The values in this table were calculated, not taken from elsewhere: density and volume per atom for 12 crystals of space group R-3m that contain phosphorus, from PBE runs in VASP 6.6.1. The mean atomic mass was not a result of the calculations but followed from the formula.

```json
[
  {"crystal": "BeB3P2", "density (g/cm³)": 2.1, "mean atomic mass (u)": 17.23, "volume per atom (Å³)": 13.3},
  {"crystal": "PC2", "density (g/cm³)": 2.9, "mean atomic mass (u)": 18.33, "volume per atom (Å³)": 10.3},
  {"crystal": "Al3P2", "density (g/cm³)": 2.7, "mean atomic mass (u)": 28.58, "volume per atom (Å³)": 17.3},
  {"crystal": "Si2P3", "density (g/cm³)": 2.9, "mean atomic mass (u)": 29.82, "volume per atom (Å³)": 17.1},
  {"crystal": "KP3", "density (g/cm³)": 1.6, "mean atomic mass (u)": 33.00, "volume per atom (Å³)": 34.1},
  {"crystal": "RbP3", "density (g/cm³)": 1.9, "mean atomic mass (u)": 44.60, "volume per atom (Å³)": 38.0},
  {"crystal": "GaP", "density (g/cm³)": 4.0, "mean atomic mass (u)": 50.35, "volume per atom (Å³)": 21.0},
  {"crystal": "Sc2SbP3", "density (g/cm³)": 4.2, "mean atomic mass (u)": 50.77, "volume per atom (Å³)": 20.3},
  {"crystal": "As3P2", "density (g/cm³)": 5.2, "mean atomic mass (u)": 57.34, "volume per atom (Å³)": 18.3},
  {"crystal": "Ge2P", "density (g/cm³)": 5.1, "mean atomic mass (u)": 58.74, "volume per atom (Å³)": 19.1},
  {"crystal": "Ca2PTe", "density (g/cm³)": 3.5, "mean atomic mass (u)": 59.68, "volume per atom (Å³)": 28.6},
  {"crystal": "SnP2", "density (g/cm³)": 4.2, "mean atomic mass (u)": 60.22, "volume per atom (Å³)": 23.8}
]
```

The lowest density belonged to KP3 (1.6 g/cm³) and the highest density to As3P2 (5.2 g/cm³). Crystals with a higher density mostly had a higher mean atomic mass as well. One exception was PC2: its density was higher than that of RbP3 (2.9 g/cm³ against 1.9 g/cm³), yet its mean atomic mass was lower (18.33 u against 44.60 u). Although the atoms of RbP3 were heavier on average, its density was lower than that of PC2. The volume per atom explained this: 38.0 Å³ for RbP3 compared with 10.3 Å³ for PC2. Since density is mass over that volume, the extra room outweighed the heavier atoms.